The table lists density, formation energy and lattice parameter a for 10 crystals of space group Pmmm that contain silicon. All values were calculated with r2SCAN in the unnamed plane-wave code.

| crystal | density (g/cm³) | formation energy (eV/atom) | a (Å) |
|---|---|---|---|
| HfTi2NbSi4 | 6.40 | -0.455 | 3.6564 |
| ZrTi2VSi4 | 4.88 | -0.441 | 3.6079 |
| HfCoSi2 | 8.86 | -0.272 | 3.7564 |
| Zr3HfSi4 | 6.47 | -0.535 | 3.9075 |
| NiIr2RuSi8 | 7.31 | -0.430 | 3.8973 |
| Ta3NbSi4 | 9.90 | -0.259 | 3.5559 |
| Ti2CdSi | 5.98 | -0.264 | 2.8969 |
| HfWSiC | 11.63 | 0.374 | 3.3246 |
| Co2NiRuSi8 | 5.27 | -0.382 | 3.7734 |
| ZrTa3Si4 | 9.54 | -0.284 | 3.5969 |

The highest formation energy belongs to HfWSiC. The lowest belongs to Zr3HfSi4. On the whole, the lattice parameter a drops as the formation energy rises. One exception involves HfCoSi2 and ZrTi2VSi4. Of the two, HfCoSi2 has the higher formation energy, -0.272 eV/atom to -0.441 eV/atom. Its lattice parameter a, at 3.7564 Å, is larger than the 3.6079 Å of ZrTi2VSi4. A further exception is NiIr2RuSi8 compared with HfTi2NbSi4. The formation energy of NiIr2RuSi8 is higher: -0.430 eV/atom versus -0.455 eV/atom. Its lattice parameter a is still larger: 3.8973 Å versus 3.6564 Å.